## Young's modulus, elastic constant C44 and formation energy for a set of crystals of three elements

For 9 crystals of three elements, the Young's modulus, elastic constant C44 and formation energy were calculated with PET-OMAD-S, using UPET, and the results are collected in the following table.

```
crystal          structure  Young's modulus (GPa)  C44 (GPa)  formation energy (eV/atom)
NbAlCu2            Heusler                     81      63.36                     -0.0736
AlCuAg                 R3m                    116      46.00                     -0.0479
Al4CuIr               R-3m                    114      37.29                     -0.3998
SrPdGe3               I4mm                     72      32.73                     -0.6168
LuMg6Hf              P-6m2                     71      24.78                      0.0811
ZrTiTa12               R-3                     69      22.12                      0.0339
SnPb4Se5            I4/mmm                     57       9.76                     -0.5110
Cs2SnI6              Fm-3m                     16       8.41                     -1.0805
KHgCl3    cubic perovskite                     26       7.26                     -1.1512
```

The elastic constant C44 ranges from 7.26 GPa for KHgCl3 to 63.36 GPa for NbAlCu2. As a rule, though not without exceptions, the Young's modulus is higher for those crystals whose elastic constant C44 is higher. If NbAlCu2 is compared with AlCuAg, the tendency is seen to be reversed. The elastic constant C44 of NbAlCu2 (63.36 GPa) is higher than that of AlCuAg (46.00 GPa), whereas its Young's modulus (81 GPa) is lower than that of AlCuAg (116 GPa).